We calculated formation energy and maximum atomic spin moment for 18 crystals of space group P3m1. The method was PBEsol, and the program was VASP 6.6.1. The mean atomic mass column is derived from the formula alone.

| crystal | mean atomic mass (u) | formation energy (eV/atom) | max. spin moment of an atom (μB) |
|---|---|---|---|
| MgCdCu2O4 | 41 | -1.1402 | 0.233 |
| Zr2TiMoN4 | 48 | -1.2739 | 0.175 |
| Sr3ZrRuSnO9 | 48 | -2.5198 | 1.378 |
| Zr3CrMo2N6 | 50 | -1.0126 | 1.969 |
| ZrFe6Si3Ge3 | 56 | -0.4643 | 1.323 |
| MnCo2Ni | 58 | 0.0226 | 1.508 |
| HfNbCrN3 | 61 | -1.2442 | 2.164 |
| CoNi2Cu3 | 61 | 0.0305 | 1.583 |
| CaZn5CdCo5 | 65 | 0.0631 | 1.461 |
| Al3CoNiIr | 65 | -0.7173 | 0.127 |
| Cr5P4I4 | 69 | -0.1343 | 2.716 |
| Co2Ni2GeSn | 71 | -0.1316 | 0.128 |
| Zr2Ta3CrN6 | 72 | -1.1448 | 2.248 |
| Hf3CrMo2N6 | 72 | -1.0411 | 1.919 |
| CeLuO3 | 73 | -3.5041 | 0.871 |
| Co7Pd2Sn3 | 82 | 0.0046 | 1.661 |
| Zr2HfTaFe8 | 82 | -0.2858 | 1.534 |
| InNi2Au2 | 125 | 0.1816 | 0.605 |

Of all entries, Cr5P4I4 has the largest maximum atomic spin moment (2.716 μB). Al3CoNiIr has the smallest (0.127 μB). Knowing the maximum atomic spin moment of a crystal here says little about its mean atomic mass. For the 5 crystals that contain chromium, the mean maximum atomic spin moment is 2.203 μB. For the rest it is 0.968 μB.